The table collects the calculated band gaps of 8 crystals of space group I4_1md, obtained with PBEsol as implemented in CP2K 2026.2. The crystal structures had previously been relaxed with r2SCAN. Unlike the other quantities, the mean atomic mass was not calculated but derived from the formula.

```
crystal	band gap (eV)	mean atomic mass (u)
LaIrGe	0.00	134.6
TaVO4	0.00	49.3
LaPtGe	0.00	135.5
NbAs	0.00	83.9
TaCrO4	1.00	49.5
TiSnO4	1.58	38.4
TaAlO4	2.54	45.3
ScTaO4	3.14	48.3
```

The 5 crystals that contain oxygen have a mean band gap of 1.65 eV, compared with 0.00 eV for the remaining crystals. In most cases, the band gap is smaller where the mean atomic mass is higher. One deviation is seen for ScTaO4 compared with TiSnO4: the mean atomic mass is higher for ScTaO4 (48.3 u) than for TiSnO4 (38.4 u), whereas the band gap of ScTaO4 (3.14 eV) is larger than that of TiSnO4 (1.58 eV).